Listed are 13 germanium-doped crystals with their gap between filled and empty levels and distance to the site's neighbours, as calculated with r2SCAN+rVV10 in the unnamed code.

| crystal | crystal structure | defect | gap between filled and empty levels (eV) | mean distance to neighbours (Å) |
|---|---|---|---|---|
| Bi3SbTe6 | R3m | Ge-doped, cell of 40 atoms | 0.000 | 3.054 |
| MgSe | zinc blende | Ge-doped, cell of 54 atoms | 1.806 | 2.698 |
| BiAs2S4 | P1 | Ge-doped, cell of 28 atoms | 0.312 | 2.649 |
| ZnS | P6_3mc | Ge-doped, cell of 36 atoms | 1.637 | 2.567 |
| Al2Ga2As3P | R3m | Ge-doped, cell of 32 atoms | 0.000 | 2.452 |
| GaAlAs2 | Pmn2_1 | Ge-doped, cell of 32 atoms | 0.000 | 2.428 |
| GaS | P6_3/mmc | Ge-doped, cell of 32 atoms | 0.000 | 2.423 |
| LiNbO3 | R3c | Ge-doped, cell of 40 atoms | 0.000 | 2.243 |
| Sr4SnO6 | R-3c | Ge-doped, cell of 44 atoms | 3.617 | 1.963 |
| Sn3F8 | P2_1/c | Ge-doped, cell of 44 atoms | 3.837 | 1.809 |
| AlAgO2 | Pna2_1 | Ge-doped, cell of 32 atoms | 0.000 | 1.755 |
| PdN2O6 | P2_1/c | Ge-doped, cell of 36 atoms | 0.499 | 1.697 |
| CuCSN | R3m | Ge-doped, cell of 52 atoms | 0.509 | 1.673 |

Across these crystals, the gap between filled and empty levels gives no clear indication of the distance to the site's neighbours. The 3 crystals that contain gallium have a mean gap between filled and empty levels of 0.000 eV, the others one of 1.222 eV.